### Mean nearest-neighbour distance, effective electron mass and density in crystals that contain hafnium

Below are 9 crystals that contain hafnium. For each, the mean nearest-neighbour distance, effective electron mass and density are given. The values come from vdW-DF calculations in SIESTA 5.4.2.

```
crystal              structure  mean nearest-neighbour distance (Å)  electron mass (mₑ)  density (g/cm³)
Zr3HfS8                  P-4m2                                2.563               0.234             4.50
CaHfO3        cubic perovskite                                2.240               0.537             6.25
HfO2                  I4_1/amd                                2.085               0.639             8.01
Ba2SrHfTi2O9              Cmmm                                2.185               0.757             6.25
CaHf2SnO6                 Amm2                                2.100               0.882             6.91
Hf2N2O                  Cmc2_1                                2.003               0.886             6.45
Zr2HfSnO8                P-42m                                2.104               0.931             7.11
Hf2CN4                   P-3m1                                1.746               0.992             7.87
HfWO5                       Cc                                1.875               2.343             8.08
```

The mean nearest-neighbour distance is largest for Zr3HfS8, 2.563 Å, and smallest for Hf2CN4, 1.746 Å. There is a negative tendency. Where the mean nearest-neighbour distance is larger, the effective electron mass is mostly smaller. Compare Zr2HfSnO8 and HfO2. The mean nearest-neighbour distance of Zr2HfSnO8 is larger: 2.104 Å against 2.085 Å. But its effective electron mass is larger: 0.931 mₑ against 0.639 mₑ.